## Computed values for point defects in crystals that contain silicon: change in volume per atom and distance to the site's neighbours

The change in volume per atom and distance to the site's neighbours of 11 point defects in crystals that contain silicon are shown below. They were computed with UPET at the PET-OMAD-S level.

```
crystal      crystal structure                      defect  change in volume (%)  mean distance to neighbours (Å)
MoSiC2                    P3m1  Ga-doped, cell of 48 atoms                  0.87                           2.0079
Ti3SiC2               P6_3/mmc                     8.33% N                 -0.49                           2.1083
Si4Ge3Sn2C3               P3m1  In-doped, cell of 36 atoms                 -0.07                           2.2633
Si9Ge                       Cm  Ga-doped, cell of 30 atoms                  0.53                           2.3748
Si5Ge9                     R3m   P-doped, cell of 42 atoms                  0.04                           2.4115
Si5Sn3                    P3m1   P-doped, cell of 32 atoms                 -0.19                           2.5091
Si4Ge3Sn                   R3m  Mg-doped, cell of 32 atoms                 -0.56                           2.5333
Si4Ge4PbC                 Imm2                      25% Sb                 10.27                           2.5616
Si2Sn                     C2/m                      25% As                 -2.25                           2.6261
Si2Ge5Sn                  P3m1  Sb-doped, cell of 32 atoms                  0.35                           2.6350
Mg2Si             antifluorite  Ca-doped, cell of 24 atoms                  2.49                           2.8251
```

Among these crystals, the change in volume per atom is largest for Si4Ge4PbC with 25% Sb and smallest for Si2Sn with 25% As. The values are 10.27 % and -2.25 %. In this table, the distance to the site's neighbours and the change in volume per atom show no clear relation.

The distance to the site's neighbours of Mg-doped Si4Ge3Sn and Si4Ge4PbC with 25% Sb is nearly the same (2.5333 Å and 2.5616 Å). Their change in volume per atom values, -0.56 % and 10.27 %, are clearly apart. The table holds 5 crystals that contain tin. The mean change in volume per atom is -0.54 % for these and 2.29 % for the rest.